Table: mean nearest-neighbour distance, density and band gap for crystals that contain gallium

I calculated the mean nearest-neighbour distance, density and band gap of 14 crystals that contain gallium with SCAN in GPAW 26.7.0. The results are in the table. The mean atomic mass column comes from the formula, not from the calculations.

```
crystal       structure  mean nearest-neighbour distance (Å)  density (g/cm³)  mean atomic mass (u)  band gap (eV)
AlGaIn2N4          P3m1                                 1.98              6.0                    48            1.0
Ga4AsN3            P3m1                                 2.03              5.9                    49            0.0
GaAlP2             P2/m                                 2.30              3.2                    40            0.9
Ga2AsP            P-4m2                                 2.40              4.7                    61            1.4
Ga3SbAsP           P3m1                                 2.45              5.1                    73            0.0
GaAs           wurtzite                                 2.45              5.3                    72            0.7
AlGa4As5            I-4                                 2.45              5.0                    68            1.1
GaSi              I-4m2                                 2.58              4.8                    49            0.0
NbGaPt     half-Heusler                                 2.59             11.1                   119            0.8
GaBi        zinc blende                                 2.73              7.4                   139            0.0
SrGa2            P6/mmm                                 2.81              4.9                    76            0.0
LiGaTe2            R-3m                                 2.87              5.6                    83            0.0
LuGa3        Cu3Au type                                 2.93              9.0                    96            0.0
GaTlTe2            R-3m                                 2.97              7.6                   132            0.0
```

On the whole, the mean atomic mass is higher where the mean nearest-neighbour distance is larger. LuGa3 and GaBi go against this. The mean nearest-neighbour distance of LuGa3 is larger (2.93 Å against 2.73 Å), but its mean atomic mass is lower (96 u against 139 u). The same kind of exception occurs for GaSi and Ga3SbAsP. Although GaSi has the larger mean nearest-neighbour distance of the two (2.58 Å against 2.45 Å), its mean atomic mass is lower: 49 u against 73 u. Of the crystals in the table, GaTlTe2 has the largest mean nearest-neighbour distance, 2.97 Å, and AlGaIn2N4 the smallest mean nearest-neighbour distance, 1.98 Å.